Gap between filled and empty levels and maximum atomic spin moment for point defects in crystals that contain iodine

The table below covers 6 point defects in crystals that contain iodine. For each one it gives the gap between filled and empty levels and maximum atomic spin moment as I computed them with mBJ in VASP 6.6.1. I took the crystal structures from an earlier relaxation with r2SCAN and did not relax them again.

\begin{tabular}{lrrrr}
\hline
crystal & crystal structure & defect & gap between filled and empty levels (eV) & max. spin moment of an atom (μB) \\
\hline
NaAlI4 & Pnma & I vacancy (site 1 of 3), cell of 23 atoms & 2.79 & 0.19 \\
BaIF & P4/nmm & S-doped, cell of 24 atoms & 1.46 & 0.54 \\
Mg2AlIN2 & I-4m2 & I vacancy, cell of 29 atoms & 1.30 & 0.01 \\
Ca2AsI & P3m1 & 11.1\% Sn & 0.93 & 0.43 \\
KNa3I4 & Pm-3m & Te-doped, cell of 32 atoms & 0.00 & 0.47 \\
LiIO3 & P6\_3 & I vacancy, cell of 29 atoms & 0.00 & 0.13 \\
\hline
\end{tabular}

The maximum atomic spin moment ranges from 0.01 μB for the I vacancy in Mg2AlIN2 up to 0.54 μB for S-doped BaIF. I can't see any clear relation between the gap between filled and empty levels and the maximum atomic spin moment in this table.